Density, band gap and volume per atom for a set of crystals of space group Imm2

For 9 crystals of space group Imm2, the table gives density, band gap and volume per atom. The values come from LAK calculations run in VASP. The column of mean atomic mass is taken from the formulas alone.

| crystal | density (g/cm³) | band gap (eV) | mean atomic mass (u) | volume per atom (Å³) |
|---|---|---|---|---|
| TaNbP2 | 8.5 | 0.00 | 84.0 | 16.32 |
| Ti2Ta2NbC5 | 9.2 | 0.00 | 61.1 | 11.05 |
| TaNbAs2 | 9.7 | 0.00 | 105.9 | 18.06 |
| TaNbSb2 | 9.8 | 0.00 | 129.3 | 22.00 |
| AlGa6Sb7 | 5.0 | 0.36 | 92.7 | 30.71 |
| TaNbN2 | 11.1 | 0.59 | 75.5 | 11.25 |
| Si2Ge3Sn | 4.4 | 0.73 | 65.5 | 24.61 |
| Zr2SiGeO8 | 5.2 | 3.12 | 34.3 | 10.90 |
| HfSiGeSnO8 | 6.9 | 3.28 | 43.8 | 10.60 |

- As a rule, the entries with a higher mean atomic mass are also those with a larger volume per atom.
- Compare TaNbP2 with Si2Ge3Sn. TaNbP2 has the higher mean atomic mass, 84.0 u against 65.5 u, and still its volume per atom of 16.32 Å³ is smaller than the 24.61 Å³ of Si2Ge3Sn.
- The tendency also fails for TaNbSb2 and AlGa6Sb7. Although TaNbSb2 has the higher mean atomic mass of the two (129.3 u versus 92.7 u), its volume per atom is smaller: 22.00 Å³ against 30.71 Å³.
- Volume per atom ranges from 10.60 Å³ for HfSiGeSnO8 up to 30.71 Å³ for AlGa6Sb7.
- Along the series TaNbN2 11.25 Å³, TaNbP2 16.32 Å³, TaNbAs2 18.06 Å³, TaNbSb2 22.00 Å³, where one element moves down its group, the volume per atom rises at each step.